**Density of states near the Fermi level and distance to the site's neighbours of point defects in crystals that contain silicon**

PBEsol calculations in VASP gave the density of states near the Fermi level and distance to the site's neighbours listed here for 16 point defects in crystals that contain silicon.

| crystal | crystal structure | defect | DOS within 0.4 eV of the Fermi level (states/eV per atom) | mean distance to neighbours (Å) |
|---|---|---|---|---|
| CoSi | CsCl type | 6.25% Pt | 0.725 | 2.51 |
| Ni2RuSi6 | P-3m1 | 12.5% Fe | 0.297 | 2.29 |
| ZnSiBiAs | R3m | Sn-doped, cell of 28 atoms | 0.167 | 2.57 |
| CaIn2Si2 | P4mm | 25% Pb | 0.218 | 3.19 |
| YTiSi | P4/nmm | 25% V | 1.047 | 2.71 |
| CoRuSi | P-62m | Sb-doped, cell of 27 atoms | 1.105 | 2.61 |
| NbSi2 | P6_422 | Mo-doped, cell of 27 atoms | 0.327 | 2.67 |
| SrAl2Si2 | P-3m1 | Ge-doped, cell of 30 atoms | 0.179 | 2.51 |
| Ti2ZnCuSi4 | P-4m2 | 25% Ta | 0.233 | 2.75 |
| NiSi | Pmmn | 6.25% Al | 0.250 | 2.41 |
| ZrCuSi2 | P4/nmm | As-doped, cell of 32 atoms | 0.301 | 2.46 |
| PdPt3Si4 | Pm | 16.7% Ni, +1% biaxial strain in the (010) plane | 0.273 | 2.60 |
| NiRuSi2 | P4/mmm | Pd-doped, cell of 32 atoms | 0.411 | 2.70 |
| SiSn | P3m1 | As-doped, cell of 24 atoms | 0.277 | 2.55 |
| Ti3MoSi4 | Pm | 25% Sn | 0.641 | 2.74 |
| CoNi3Si8 | Cmmm | Cu-doped, cell of 24 atoms | 0.259 | 2.38 |

The distance to the site's neighbours is largest for CaIn2Si2 with 25% Pb, at 3.19 Å, and smallest for Ni2RuSi6 with 12.5% Fe, at 2.29 Å. Here distance to the site's neighbours and density of states near the Fermi level vary without a clear connection. Mean distance to the site's neighbours: 2.45 Å for the 4 crystals that contain nickel, 2.66 Å for the rest. Sb-doped CoRuSi and PdPt3Si4 with 16.7% Ni almost match in distance to the site's neighbours (2.61 Å against 2.60 Å). Their densities of states near the Fermi level, 1.105 states/eV per atom and 0.273 states/eV per atom, do not.